Densities of states near the Fermi level for a set of crystals that contain tellurium

The table below gives the densities of states near the Fermi level of 6 crystals that contain tellurium, calculated with PBE in GPAW. The crystal structures had been relaxed beforehand with rev-vdW-DF2. The mean atomic mass follows from the formula alone and was not calculated.

| crystal | structure | mean atomic mass (u) | DOS within 0.2 eV of the Fermi level (states/eV per atom) |
|---|---|---|---|
| SiTe3O | Cm | 85.4 | 0.31 |
| Ti2SbAsTe5 | P3m1 | 103.4 | 0.77 |
| ReSnTe2S2 | P-6m2 | 104.0 | 0.54 |
| ZrSnTe4 | P3m1 | 120.1 | 0.41 |
| HfPdTe4 | P2/m | 132.6 | 0.49 |
| TaWTe4 | P-6m2 | 145.9 | 0.51 |

The density of states near the Fermi level ranges from 0.31 states/eV per atom for SiTe3O to 0.77 states/eV per atom for Ti2SbAsTe5. The mean atomic mass does not follow the density of states near the Fermi level in any clear way here.